## Calculated minimum direct gap and effective hole mass of crystals of three elements

Using FLEUR with PBE, the minimum direct gap and effective hole mass were calculated for 12 crystals of three elements, and the results are collected below. The structures used here are those obtained from an earlier relaxation with r2SCAN.

<table>
<tr><th>crystal</th><th>structure</th><th>minimum direct gap (eV)</th><th>hole mass (mₑ)</th></tr>
<tr><td>GaAlAs2</td><td>P3m1</td><td>0.991</td><td>0.17</td></tr>
<tr><td>Li6BiSb</td><td>R-3m</td><td>1.180</td><td>0.22</td></tr>
<tr><td>B2PN</td><td>P-4m2</td><td>0.506</td><td>0.28</td></tr>
<tr><td>MgHgS2</td><td>R3m</td><td>0.781</td><td>0.30</td></tr>
<tr><td>TiSiC2</td><td>P3m1</td><td>1.056</td><td>0.38</td></tr>
<tr><td>Sc2InN3</td><td>P-3m1</td><td>2.099</td><td>0.41</td></tr>
<tr><td>RbLiH2</td><td>P4/mmm</td><td>1.970</td><td>0.72</td></tr>
<tr><td>HfSiC2</td><td>P3m1</td><td>1.357</td><td>0.93</td></tr>
<tr><td>LiAuCl2</td><td>R-3m</td><td>1.479</td><td>0.94</td></tr>
<tr><td>RbKH2</td><td>P4/mmm</td><td>2.843</td><td>0.95</td></tr>
<tr><td>LaYO3</td><td>R-3c</td><td>4.317</td><td>0.96</td></tr>
<tr><td>K3NaH4</td><td>Pmmm</td><td>2.984</td><td>1.31</td></tr>
</table>

The largest minimum direct gap in the table belongs to LaYO3 (4.317 eV). The smallest belongs to B2PN (0.506 eV). In general, the effective hole mass is larger where the minimum direct gap is larger, although the trend is not strict. GaAlAs2 and B2PN run against this tendency. The minimum direct gap of GaAlAs2 is larger (0.991 eV against 0.506 eV), yet its effective hole mass is smaller (0.17 mₑ against 0.28 mₑ). The comparison of Li6BiSb with MgHgS2 yields a further exception. Of the two, Li6BiSb has the larger minimum direct gap, 1.180 eV as opposed to 0.781 eV. Its effective hole mass, however, is smaller: 0.22 mₑ for Li6BiSb against 0.30 mₑ for MgHgS2. Averaged over the 3 crystals that contain hydrogen, the minimum direct gap is 2.599 eV. For the remaining crystals the mean is 1.530 eV.